Table of volume per atom and density for elemental crystals

Calculations with RPBE+D4 in the unnamed plane-wave code gave the volume per atom and density listed here for 19 elemental crystals.

\begin{tabular}{lrr}
\hline
crystal & volume per atom (Å³) & density (g/cm³) \\
\hline
C (P6\_3/mmc) & 5.6 & 3.6 \\
Nb (bcc) & 18.0 & 8.6 \\
Cu (I4/mmm) & 11.3 & 9.4 \\
Os (hcp) & 14.0 & 22.6 \\
Si (diamond) & 19.5 & 2.4 \\
Sn (diamond) & 35.3 & 5.6 \\
Co (P-3m1) & 10.6 & 9.3 \\
I (I4/mmm) & 35.2 & 6.0 \\
Ag (fcc) & 16.9 & 10.6 \\
Cu (fcc) & 11.2 & 9.4 \\
Co (hcp) & 10.6 & 9.3 \\
La (hcp) & 37.3 & 6.2 \\
Au (fcc) & 17.2 & 19.0 \\
Pt (fcc) & 15.1 & 21.5 \\
Sb (R-3m) & 28.8 & 7.0 \\
Al (fcc) & 15.6 & 2.9 \\
Re (hcp) & 14.6 & 21.2 \\
Ge (I4\_1/amd) & 18.2 & 6.6 \\
C (diamond) & 5.6 & 3.6 \\
\hline
\end{tabular}

The density ranged from 2.4 g/cm³ for Si to 22.6 g/cm³ for Os. Across the table, the volume per atom gave no clear indication of the density. We took density as mean atomic mass over volume per atom, in u/Å³, and converted to g/cm³ with a factor of 1.6605.